Calculations with B3LYP, carried out in PySCF 2.15.1, provided the minimum direct gaps of the 9 crystals that contain tellurium given in the table. The geometries were not relaxed in these calculations but had been optimized earlier with r2SCAN. Mean atomic masses were obtained from the chemical formulas rather than from the calculations.

| crystal | mean atomic mass (u) | minimum direct gap (eV) |
|---|---|---|
| Li2Te (antifluorite) | 47 | 4.5 |
| ZnAlInTe2S2 (C2) | 75 | 2.1 |
| PbTe (rock salt) | 167 | 1.8 |
| Cd4Te3Se (P-43m) | 114 | 1.7 |
| CdTe (wurtzite) | 120 | 1.7 |
| Ge3TeSeS (P3m1) | 76 | 1.6 |
| GeTe (R3m) | 100 | 1.6 |
| Cd3TeSe2 (P3m1) | 104 | 1.1 |
| Ge3SnTe4 (Pmmm) | 106 | 0.4 |

The minimum direct gap is largest for Li2Te (4.5 eV) and smallest for Ge3SnTe4 (0.4 eV). When the crystals are compared by mean atomic mass, no consistent trend in the minimum direct gap is observed. The 3 crystals that contain germanium have a mean minimum direct gap of 1.2 eV, whereas the mean for the remaining crystals is 2.1 eV.